## Crystals of space group C2/m: shear modulus and maximum zone-centre phonon frequency without LO shift

The table lists shear modulus and maximum zone-centre phonon frequency without LO shift for 10 crystals of space group C2/m. All values were calculated with PET-MAD-S 1.6 in UPET.

\begin{tabular}{lrr}
\hline
crystal & shear modulus (GPa) & max. phonon at Γ, no LO shift (cm⁻¹) \\
\hline
Mg2TaN3 & 146.3 & 753.1 \\
W6C5 & 178.9 & 735.0 \\
ZrTa4C5 & 148.4 & 635.9 \\
HfTiN2 & 141.3 & 602.9 \\
Y5InN6 & 102.2 & 554.4 \\
Sr2ZrAs4C & 28.5 & 246.4 \\
Ge3SnS4 & 31.3 & 229.1 \\
Cs4RbF5 & 11.6 & 211.9 \\
Ag3SbTe4 & 12.1 & 160.3 \\
Cd5PbTe6 & 21.8 & 123.4 \\
\hline
\end{tabular}

As a rule, the entries with a higher maximum zone-centre phonon frequency without LO shift are also those with a higher shear modulus. Cs4RbF5 and Cd5PbTe6 go against this: Cs4RbF5 has the higher maximum zone-centre phonon frequency without LO shift of the two (211.9 cm⁻¹ against 123.4 cm⁻¹), yet its shear modulus is lower, 11.6 GPa against 21.8 GPa. At the top of the range in maximum zone-centre phonon frequency without LO shift stands Mg2TaN3 with 753.1 cm⁻¹. At the bottom stands Cd5PbTe6 with 123.4 cm⁻¹.